Computed change in volume per atom and density of states near the Fermi level across point defects in crystals that contain cobalt

For 6 point defects in crystals that contain cobalt, we calculated change in volume per atom and density of states near the Fermi level with WC, using SIESTA 5.4.2. The results are given in the following table.

```
crystal	crystal structure	defect	change in volume (%)	DOS within 0.4 eV of the Fermi level (states/eV per atom)
YCo2	cubic Laves	25% Sr	2.7	1.24
Co3Ni4Pt	P4/mmm	25% Cu	1.0	1.18
Co	P6_3/mmc	25% Fe	1.8	1.12
Co3Ni2Cu	P-3m1	16.7% Fe	0.6	1.03
LiCo6P4	P-6m2	12.5% Te	5.5	0.64
MnAlCo2	Heusler	25% Ni	1.6	0.51
```

Among these crystals, LiCo6P4 with 12.5% Te has the largest change in volume per atom (5.5 %), while Co3Ni2Cu with 16.7% Fe has the smallest (0.6 %). In this table, the density of states near the Fermi level and the change in volume per atom show no clear relation to each other.